Table of computed formation energy, mean nearest-neighbour distance and maximum zone-centre phonon frequency without LO shift for crystals that contain lithium

We compute the formation energy, mean nearest-neighbour distance and maximum zone-centre phonon frequency without LO shift of 11 crystals that contain lithium with PBEsol, using Quantum ESPRESSO 7.5, and collect the results in the table below. The mean atomic mass column reflects the composition only and is not a result of the calculations.

```
crystal               formation energy (eV/atom)  mean nearest-neighbour distance (Å)  mean atomic mass (u)  max. phonon at Γ, no LO shift (cm⁻¹)
LiAgSb2 (P4/nmm)                           -0.16                                 2.93                 89.58                                   228
LiGa2Ru (Heusler)                          -0.35                                 2.59                 61.86                                   406
LiAuSe (P6_3/mmc)                          -0.48                                 2.70                 94.29                                   226
LiAgO (half-Heusler)                       -0.65                                 2.30                 43.60                                   260
Li6Br3N (Fm-3m)                            -1.14                                 2.21                 29.54                                   641
LiInO (P4/mmm)                             -1.17                                 2.15                 45.92                                   367
RbLiO (P4/nmm)                             -1.42                                 2.28                 36.14                                   568
Li2MnO2 (P-3m1)                            -1.62                                 2.00                 20.16                                   564
Li2NbSbO6 (P4/mmm)                         -1.98                                 2.12                 32.45                                   890
Na2Li3F5 (I4/mmm)                          -2.81                                 2.00                 16.18                                   603
LiYO2 (I4_1/amd)                           -3.00                                 2.22                 31.96                                   503
```

With 890 cm⁻¹, Li2NbSbO6 reaches the highest maximum zone-centre phonon frequency without LO shift of the set. LiAuSe marks the other end with 226 cm⁻¹. The mean atomic mass and the maximum zone-centre phonon frequency without LO shift run in opposite directions: where the mean atomic mass is higher, the maximum zone-centre phonon frequency without LO shift is usually lower. Compared with Li2MnO2, Li2NbSbO6 has a higher mean atomic mass (32.45 u against 20.16 u), yet a higher maximum zone-centre phonon frequency without LO shift (890 cm⁻¹ against 564 cm⁻¹), contrary to the trend. Although the mean atomic mass of Li2NbSbO6 (32.45 u) is close to that of LiYO2 (31.96 u), their maximum zone-centre phonon frequency without LO shift differs clearly, at 890 cm⁻¹ and 503 cm⁻¹.